This table holds calculated lattice parameter a and density for 6 crystals of space group R-3m that contain nitrogen. The calculations used RPBE and were run in SIESTA 5.4.2. The mean atomic mass is fixed by the formula of each crystal, so it is not an output of the calculations.

| crystal | a (Å) | mean atomic mass (u) | density (g/cm³) |
|---|---|---|---|
| Al2PN | 3.196 | 25 | 3.339 |
| Zr2CN | 3.309 | 52 | 6.742 |
| Zr5CN4 | 3.289 | 52 | 6.938 |
| Hf2Ti2C3N | 3.202 | 63 | 9.090 |
| Hf3NbN4 | 3.219 | 86 | 12.100 |
| Hf3N2 | 3.244 | 113 | 13.069 |

Across the table, the lattice parameter a and the mean atomic mass vary without a clear pattern between them. The mean lattice parameter a is 3.267 Å for the 3 crystals that contain carbon and 3.220 Å for all other crystals in the table. The lattice parameter a is largest for Zr2CN (3.309 Å) and smallest for Al2PN (3.196 Å).